Calculations with PBEsol in VASP gave the formation energies of 11 crystals of space group Cm that contain phosphorus. The table shows the results. The column for mean atomic mass does not come from the calculations. It is taken from the formula.

| crystal | formation energy (eV/atom) | mean atomic mass (u) |
|---|---|---|
| Nb4AsP3 | -1.01 | 67.43 |
| Ta2As3P | -0.57 | 102.94 |
| Sc2AlBP4 | -0.50 | 31.45 |
| AlGa4P2N3 | -0.45 | 40.98 |
| Al5In2AsP6 | -0.44 | 44.67 |
| K4AgAuP2 | -0.41 | 65.40 |
| Ga5InAs2P4 | -0.33 | 61.43 |
| Ga12BiSb4AsP6 | -0.18 | 74.73 |
| Ga5BP3N3 | -0.16 | 41.20 |
| AlIn2Sb2P | -0.14 | 88.52 |
| Sn4P4I3Br | -0.11 | 88.28 |

The mean atomic mass and the formation energy appear unrelated in this table. The formation energy is highest for Sn4P4I3Br, at -0.11 eV/atom. It is lowest for Nb4AsP3, at -1.01 eV/atom.